**Table of volume per atom, lattice parameter b and band gap for crystals of space group I2_12_12_1 that contain phosphorus**

This file holds volume per atom, lattice parameter b and band gap for 10 crystals of space group I2_12_12_1 that contain phosphorus. The values come from PBEsol calculations run in SIESTA. The mean atomic mass is not a calculated result. It follows from the formula.

| crystal | volume per atom (Å³) | b (Å) | band gap (eV) | mean atomic mass (u) |
|---|---|---|---|---|
| ZnSnSbP | 26.939 | 6.00 | 0.0 | 84 |
| CdAsP | 23.247 | 7.46 | 0.5 | 73 |
| ScAlGa2P4 | 21.766 | 5.60 | 1.3 | 42 |
| GaInAsP | 24.455 | 5.79 | 0.4 | 73 |
| ZnGeSbP | 24.232 | 5.84 | 0.0 | 73 |
| MgGeAsP | 23.748 | 5.95 | 1.1 | 51 |
| ZnSnAsP | 23.904 | 5.77 | 0.4 | 72 |
| ZnPbSbP | 28.247 | 6.02 | 0.0 | 106 |
| ZnSiSbP | 23.021 | 5.78 | 0.4 | 62 |
| ZnSnBiP | 27.812 | 6.06 | 0.0 | 106 |

The largest lattice parameter b belongs to CdAsP (7.46 Å). The smallest lattice parameter b belongs to ScAlGa2P4 (5.60 Å). The table shows a trend. Where the mean atomic mass is higher, the lattice parameter b is mostly larger. ZnSnSbP is an exception. Its mean atomic mass is higher than that of CdAsP (84 u against 73 u). Yet its lattice parameter b is smaller: 6.00 Å against 7.46 Å.